# Calculated elastic constant C13, transverse speed of sound, elastic constant C11 and effective hole mass for crystals of three elements

Below are the elastic constant C13, transverse speed of sound, elastic constant C11 and effective hole mass for 11 crystals of three elements, calculated with r2SCAN as implemented in the unnamed code.

```
crystal  structure  C13 (GPa)  transverse speed of sound (km/s)  C11 (GPa)  hole mass (mₑ)
LiGaTe2      I-42d         26                              1.78      42.88           0.363
NaAgTe      P4/nmm         23                              1.55      62.41           0.290
CsCd4P3       R-3m         22                              2.13      89.95           0.150
MgSiAs2      I-42d         54                              3.00     106.01           0.260
Si2SnC        P31m         47                              4.17     224.54           0.274
YTlO3          R32        102                              2.36     228.48           1.925
In2MoO6   P4_2/mnm        137                              3.44     230.70           1.945
AlIn5N6       P31m         95                              3.18     245.76           0.241
AlGa5N6         R3         96                              4.54     369.71           0.498
YScN2       P4/mmm         95                              5.28     376.74           0.363
HfGeO4      I4_1md        158                              3.69     430.00           1.754
```

As a rough rule in this table, the effective hole mass is larger for crystals whose elastic constant C13 is higher, although not every pair follows it. This does not hold for AlIn5N6 and LiGaTe2: the elastic constant C13 of AlIn5N6 is higher (95 GPa compared with 26 GPa), but its effective hole mass is smaller, 0.241 mₑ against 0.363 mₑ. MgSiAs2 and NaAgTe also go against the trend: MgSiAs2 has the higher elastic constant C13 (54 GPa against 23 GPa), yet its effective hole mass is smaller, at 0.260 mₑ compared with 0.290 mₑ for NaAgTe.